# Films that contain cobalt: work function, mean nearest-neighbour distance and surface energy

For 11 films that contain cobalt the work function, mean nearest-neighbour distance and surface energy were computed with PBE, using GPAW, and the results are listed below.

| crystal | crystal structure | film | work function (eV) | mean nearest-neighbour distance (Å) | surface energy (J/m²) |
|---|---|---|---|---|---|
| NaCoO2(11-20) | P6_3/mmc | 5.9 Å | 3.111 | 1.957 | 1.42 |
| TiCoSi(001) | Pnma | 10.3 Å | 3.752 | 2.369 | 2.70 |
| ZrCoBi(110) | half-Heusler | 6.6 Å | 3.954 | 2.602 | 1.47 |
| CoCu2Ag(110) | P4/mmm | 7.6 Å | 4.371 | 2.500 | 1.24 |
| CoGe(100) | C2/m | 5.8 Å | 4.431 | 2.368 | 1.71 |
| Ga3Co(100) | P4_2/mnm | 12.5 Å | 4.475 | 2.375 | 1.46 |
| TaAlCoRu(110) | P4mm | 8.8 Å | 4.569 | 2.540 | 1.90 |
| Co2Rh(10-10) | CdI2 type | 6.8 Å | 4.609 | 2.438 | 2.25 |
| CoCuGe2(100) | Pmn2_1 | 3.5 Å | 4.678 | 2.390 | 1.12 |
| Co2NiSi6(11-20) | P-3m1 | 7.6 Å | 4.970 | 2.319 | 1.57 |
| CoN(110) | zinc blende | 4.5 Å | 5.050 | 1.772 | 1.18 |

In this table there is no clear relation between the surface energy and the mean nearest-neighbour distance. ZrCoBi(110) has the largest mean nearest-neighbour distance, at 2.602 Å, while CoN(110) has the smallest, at 1.772 Å.